## Calculated band gap on the k-point mesh and volume per atom across crystals of four elements

The table below collects the calculated band gap on the k-point mesh and volume per atom of 13 crystals of four elements, obtained with PBE+U in VASP. A gap below 0.1 eV counts as zero.

| crystal | gap on the k-point mesh (eV) | volume per atom (Å³) |
|---|---|---|
| SrNi2B2O6 (I4/mcm) | 1.7 | 12.68 |
| Gd3Ni4Si2P2 (Immm) | 0.0 | 16.43 |
| GaCd4FeO7 (P6_3/mmc) | 0.1 | 14.38 |
| Cs4MnPd3F12 (R-3m) | 1.0 | 18.57 |
| NaLaNi6O8 (R-3) | 1.4 | 11.74 |
| Na2NiSe2O6 (R-3m) | 4.1 | 13.60 |
| NaInCoF6 (P321) | 2.9 | 13.63 |
| Sr5Mn2InO10 (I4/mmm) | 0.0 | 14.34 |
| CsMnAlO4 (Imm2) | 0.1 | 18.69 |
| Li3MnNi2O6 (C2/m) | 0.0 | 8.87 |
| K3ZnNi2F9 (P6_3/mmc) | 4.7 | 14.21 |
| BaCo3Ir4O12 (Im-3) | 0.0 | 11.17 |
| Y2CoOsO7 (Imma) | 0.0 | 12.06 |

For the 3 crystals that contain fluorine, the band gap on the k-point mesh averages 2.9 eV, whereas the other crystals average 0.7 eV. Within this set, knowing the band gap on the k-point mesh gives no clear indication of the volume per atom.